I ran TM calculations in VASP for 12 crystals that contain niobium, and the table collects the resulting density of states near the Fermi level, formation energy and volume per atom.

\begin{tabular}{lrrrr}
\hline
crystal & structure & DOS within 0.2 eV of the Fermi level (states/eV per atom) & formation energy (eV/atom) & volume per atom (Å³) \\
\hline
NbPtRh2 & P4/mmm & 0.665 & -0.6079 & 14.73 \\
NbPd2 & I4/mmm & 0.716 & -0.3620 & 15.72 \\
Nb2W & I4/mmm & 0.985 & -0.0316 & 17.07 \\
ZrNb3CN3 & Amm2 & 0.331 & -1.1918 & 11.19 \\
NbMoN2 & P-6m2 & 0.461 & -0.8197 & 10.45 \\
NbPt & Pmma & 0.843 & -0.6366 & 16.00 \\
HfTa2NbN4 & Pmm2 & 0.424 & -1.3180 & 11.01 \\
NbVN2 & Pmm2 & 0.115 & -1.2287 & 9.73 \\
TaNbN2 & Pmm2 & 0.047 & -1.2762 & 10.80 \\
NbCo2Ir & Heusler & 1.558 & -0.0619 & 13.30 \\
NbCo2Ag & Heusler & 0.433 & 0.1525 & 13.35 \\
TiNbN2 & Pmm2 & 0.625 & -1.3764 & 10.28 \\
\hline
\end{tabular}

Nb2W has the largest volume per atom, at 17.07 Å³, while NbVN2 has the smallest, at 9.73 Å³. On the whole, the formation energy rises along with the volume per atom: where the volume per atom is larger, the formation energy is usually higher too. NbPt and NbCo2Ir are a case where the trend breaks. Although NbPt has the larger volume per atom, at 16.00 Å³ versus 13.30 Å³, its formation energy is lower, at -0.6366 eV/atom versus -0.0619 eV/atom. Another exception shows up when NbPd2 is compared with NbCo2Ag. The volume per atom of NbPd2 is larger, 15.72 Å³ against 13.35 Å³, yet its formation energy is lower: -0.3620 eV/atom for NbPd2 and 0.1525 eV/atom for NbCo2Ag.